### Net spin moment per atom and band gap in a set of crystals of four elements

For 10 crystals of four elements, I calculated net spin moment per atom and band gap with HSE06 in VASP 6.6.1, and the table collects them. Before these runs, all structures were relaxed with PBEsol. The column for mean atomic mass doesn't depend on the calculations at all, only on the formula.

```
crystal    structure  net moment per atom (μB)  mean atomic mass (u)  band gap (eV)
InFeH2O4        Amm2                       0.0                 29.58          3.462
FeAg2SnS4       Fmm2                       0.0                 64.82          1.454
Ba2CuWO6       Fm-3m                       0.1                 61.80          0.000
AlRuBi2O6       C2/m                       0.1                 64.20          0.000
Ba2NbRuO6     P4/mmm                       0.1                 56.46          0.000
Sr2NiMoO6      Fm-3m                       0.2                 42.59          2.868
LaRu2BiO6        R32                       0.2                 64.60          0.000
Ca2TiMnO6      Fm-3m                       0.3                 27.90          2.748
Mg2FeNiF8       Immm                       0.5                 26.26          3.265
Li2AlFeO4     Pmn2_1                       0.6                 20.09          4.522
```

Mostly, the crystals with a higher mean atomic mass show a smaller band gap. An exception shows up with FeAg2SnS4, whose mean atomic mass of 64.82 u is higher than that of Ba2CuWO6 (61.80 u). Its band gap, 1.454 eV, is nonetheless larger than the 0.000 eV of Ba2CuWO6. Mean band gap: 0.000 eV for the 3 crystals that contain ruthenium, 2.617 eV for all the others.